Results for crystals of space group P3m1: mean nearest-neighbour distance and density

For 19 crystals of space group P3m1, mean nearest-neighbour distance and density were calculated with PBE using VASP 6.6.1. The results are given below. Mean atomic mass is listed for reference. It is determined by the formula and not by the calculations.

```
crystal      mean nearest-neighbour distance (Å)  density (g/cm³)  mean atomic mass (u)
Zn6Te2SeS3                                2.4438             4.79                    69
HfWN                                      2.1731            15.14                   125
NbSi4C5                                   1.9199             3.90                    27
AgPd                                      2.8277            10.82                   107
In2CoSn                                   2.8120             7.58                   102
Ga3SbP2                                   2.4283             4.58                    65
Al3AsP2                                   2.3981             2.78                    36
Ge3Sn4Pb                                  2.7192             5.77                   112
Co7Ag2Sn2Bi                               2.5763            10.19                    90
CrW3B8                                    1.9210            10.71                    57
TaRuN2                                    1.9864            10.18                    78
Pb2TeSe                                   3.0270             6.27                   155
NaAu2Br2Cl                                2.8042             6.91                   102
CuAuPd3Sn                                 2.6989            11.94                   116
Hg4Sn2TeS5                                2.8348             7.75                   111
AlB2Sb3                                   2.3686             5.21                    69
NaCu4S3O                                  2.1868             4.45                    43
Ge7Pb                                     2.5327             5.71                    89
TiTaNb4N6                                 2.1871             8.93                    57
```

- Of all entries, Pb2TeSe has the largest mean nearest-neighbour distance, 3.0270 Å, and NbSi4C5 the smallest, 1.9199 Å.
- On the whole, mean atomic mass follows mean nearest-neighbour distance. Entries with a larger mean nearest-neighbour distance mostly show a higher mean atomic mass.
- Compare Co7Ag2Sn2Bi (mean nearest-neighbour distance 2.5763 Å, mean atomic mass 90 u) with HfWN (mean nearest-neighbour distance 2.1731 Å, mean atomic mass 125 u). Here the crystal with the larger mean nearest-neighbour distance has the lower mean atomic mass.
- Another exception occurs for Al3AsP2 relative to TaRuN2. Mean nearest-neighbour distance: 2.3981 Å for Al3AsP2, 1.9864 Å for TaRuN2, so the mean nearest-neighbour distance of Al3AsP2 is larger. Mean atomic mass: 36 u for Al3AsP2, 78 u for TaRuN2, so the mean atomic mass of Al3AsP2 is lower.

Calculated densities with PBE are usually slightly too low, because the volumes are slightly larger than measured. These results do not establish that all listed crystals can be made, and some of them exist only on paper.